This table holds calculated minimum direct gaps for 14 crystals that contain silicon. The calculations were done in FLEUR MaX-R8.1 at the LDA (VWN) level. We took the crystal structures from an earlier relaxation with PBE. The mean atomic mass in the table is not a result of the calculations. It follows directly from the formula.

| crystal | structure | minimum direct gap (eV) | mean atomic mass (u) |
|---|---|---|---|
| SiGe | Imm2 | 0.28 | 50.36 |
| Si7Ge | P-43m | 0.31 | 33.65 |
| CrSi2 | P6_422 | 0.46 | 36.06 |
| Sr3SiSe | P3m1 | 0.55 | 73.98 |
| BaAlSiH | P3m1 | 1.14 | 48.35 |
| TiSiC2 | R3m | 1.31 | 24.99 |
| HfSi3O8 | P2/m | 1.60 | 32.56 |
| HfSi2SnO8 | Immm | 2.20 | 40.11 |
| SiC | P6_3mc | 3.30 | 20.05 |
| Mg2SiSnO6 | R3 | 3.37 | 29.14 |
| Si2N2O | Cmc2_1 | 4.75 | 20.04 |
| Mg2HfSiO6 | R3 | 4.78 | 35.12 |
| SiO2 | P4_2/mnm | 5.01 | 20.03 |
| SiO2 | I4_1/amd | 6.41 | 20.03 |

- As a rule, the mean atomic mass is lower where the minimum direct gap is larger, though the rule is not strict.
- Compare Mg2HfSiO6 with TiSiC2. The minimum direct gap of Mg2HfSiO6 is larger (4.78 eV against 1.31 eV), while its mean atomic mass is higher (35.12 u against 24.99 u), contrary to the tendency.
- Likewise, BaAlSiH does not follow the tendency when set beside Si7Ge. Although BaAlSiH has a larger minimum direct gap than Si7Ge (1.14 eV and 0.31 eV), its mean atomic mass is higher, at 48.35 u against 33.65 u for Si7Ge.